### Calculated band gap, elastic constant C44 and bulk modulus of crystals of three elements

This table covers 8 crystals of three elements. For each, it gives the band gap, elastic constant C44 and bulk modulus. We calculated them with PBEsol in GPAW. Measured band gaps are usually larger than those from PBEsol.

| crystal | structure | band gap (eV) | C44 (GPa) | bulk modulus (GPa) |
|---|---|---|---|---|
| KNaCl2 | P4/mmm | 4.717 | 7.9 | 22 |
| CsMnF3 | cubic perovskite | 1.693 | 31.3 | 70 |
| TiTaC2 | P4/mmm | 0.000 | 195.4 | 310 |
| In4SbP3 | P-43m | 0.000 | 36.6 | 60 |
| K4ZnAs2 | R-3m | 0.776 | 4.4 | 17 |
| Li2InCu | F-43m | 0.000 | 47.4 | 54 |
| AlCuSe2 | R-3m | 0.920 | 2.9 | 66 |
| Li2MgCd | F-43m | 0.000 | 32.0 | 33 |

TiTaC2 has the highest elastic constant C44 in the table, 195.4 GPa. AlCuSe2 has the lowest, 2.9 GPa. The elastic constant C44 and the band gap tend to move in opposite directions. A higher elastic constant C44 usually goes with a smaller band gap. An exception is KNaCl2. Its elastic constant C44 of 7.9 GPa is higher than the 2.9 GPa of AlCuSe2. Its band gap of 4.717 eV is larger than the 0.920 eV of AlCuSe2.